Comparing density and volume per atom among crystals that contain silicon

The following table gives calculated values for the density and volume per atom of 14 crystals that contain silicon. The calculations were carried out in CP2K 2026.2 with PBE. Unlike the other columns, the mean atomic mass does not come from the calculations but from the formula of each crystal.

```
crystal            mean atomic mass (u)  density (g/cm³)  volume per atom (Å³)
TiIrSi (Pnma)                      89.4            10.12                  14.7
Hf2WMoSi4 (Pmm2)                   93.6             9.57                  16.2
LaInPtSi2 (Pmm2)                  101.0             8.08                  20.8
Ta2VSi6 (C222)                     64.6             7.60                  14.1
TiTaSi4 (P2_1/m)                   56.9             6.39                  14.8
TaSi3Ge2C2 (P3m1)                  54.3             6.22                  14.5
TiVSi2Ge2 (F222)                   50.0             5.74                  14.5
Si2GeSnO8 (Cmm2)                   31.3             5.40                   9.6
Si2Ge3Sn7 (P3m1)                   92.1             4.98                  30.7
Si2SnCO8 (Immm)                    26.2             4.67                   9.3
SiO2 (P4_2/mnm)                    20.0             4.15                   8.0
Si5Ge2C3 (Imm2)                    32.2             3.57                  15.0
SiC (Pmma)                         20.0             3.11                  10.7
Si7Sn (R3m)                        39.4             2.96                  22.1
```

Among these crystals, the volume per atom is largest for Si2Ge3Sn7 and smallest for SiO2, with values of 30.7 Å³ and 8.0 Å³ respectively. The table suggests a connection between mean atomic mass and volume per atom. Crystals with a higher mean atomic mass usually show a larger volume per atom as well. The trend does not hold for TiIrSi and Si7Sn. Although the mean atomic mass of TiIrSi is higher (89.4 u compared with 39.4 u), its volume per atom of 14.7 Å³ is smaller than the 22.1 Å³ of Si7Sn. A similar mean atomic mass does not imply a similar volume per atom, as Hf2WMoSi4 (93.6 u, 16.2 Å³) and Si2Ge3Sn7 (92.1 u, 30.7 Å³) show. Averaged over the 3 crystals that contain oxygen, the volume per atom comes to 9.0 Å³, compared with 17.1 Å³ for the others. It is worth knowing that volumes from PBE tend to be slightly larger than measured values. As a result, the densities come out slightly too low. Calculations of this kind do not tell us whether all of these crystals can actually be made. Some of them exist only on paper.